## Calculated estimated Vickers hardness, lattice parameter a, Debye temperature and maximum zone-centre phonon frequency without LO shift of crystals of space group I-4m2 that contain phosphorus

The table lists the estimated Vickers hardness, lattice parameter a, Debye temperature and maximum zone-centre phonon frequency without LO shift of 8 crystals of space group I-4m2 that contain phosphorus, calculated with LDA in GPAW 26.7.0.

| crystal | estimated Vickers hardness (GPa) | a (Å) | elastic Debye temperature (K) | max. phonon at Γ, no LO shift (cm⁻¹) |
|---|---|---|---|---|
| AlIn2AsP2 | 5.3 | 4.070 | 321 | 404 |
| Al2InAs2P | 5.7 | 4.026 | 349 | 404 |
| AlGa2SbP2 | 6.4 | 3.997 | 369 | 418 |
| Al2GaAs2P | 6.7 | 3.940 | 400 | 420 |
| AlGa2AsP2 | 7.3 | 3.896 | 416 | 436 |
| In2BAsP2 | 5.2 | 3.758 | 317 | 571 |
| Al2BAs2P | 8.4 | 3.689 | 488 | 599 |
| AlGa2P2N | 8.7 | 3.631 | 492 | 531 |

The maximum zone-centre phonon frequency without LO shift and the lattice parameter a broadly move in opposite directions: where the maximum zone-centre phonon frequency without LO shift is higher, the lattice parameter a is mostly smaller. One counterexample is In2BAsP2, whose maximum zone-centre phonon frequency without LO shift of 571 cm⁻¹ is higher than that of AlGa2P2N (531 cm⁻¹), although its lattice parameter a, 3.758 Å, is larger than the 3.631 Å of AlGa2P2N.

Whether every one of these crystals can actually be made is not something these calculations reveal. Some are known only on paper.